Computed density and volume per atom for crystals of space group P-3m1

For 10 crystals of space group P-3m1, the density and volume per atom were calculated with PBEsol in VASP and are given below. The mean atomic mass follows directly from the composition and is not a calculated quantity.

```
crystal   density (g/cm³)  mean atomic mass (u)  volume per atom (Å³)
Na                    1.0                 22.99                  37.8
Mg                    1.7                 24.30                  23.2
Al                    2.8                 26.98                  16.3
Sr2H3I                4.5                 50.86                  19.0
Ge                    5.3                 72.63                  22.9
Ti2TeSe               6.6                 75.58                  18.9
LiPb2N3               9.7                 77.23                  13.3
Rb                    1.6                 85.47                  86.5
Au3RhAs2             12.7                140.61                  18.3
Pt                   21.5                195.08                  15.1
```

Where the density is higher, the volume per atom is usually smaller. The trend does not hold for Ge compared with Al. With a density of 5.3 g/cm³ against 2.8 g/cm³, Ge still has the larger volume per atom, 22.9 Å³ against 16.3 Å³.

Why is Ge denser than Al with more volume per atom? Its atoms are heavier on average, 72.63 u against 26.98 u. Rb has the largest volume per atom in the table (86.5 Å³), and LiPb2N3 has the smallest volume per atom (13.3 Å³).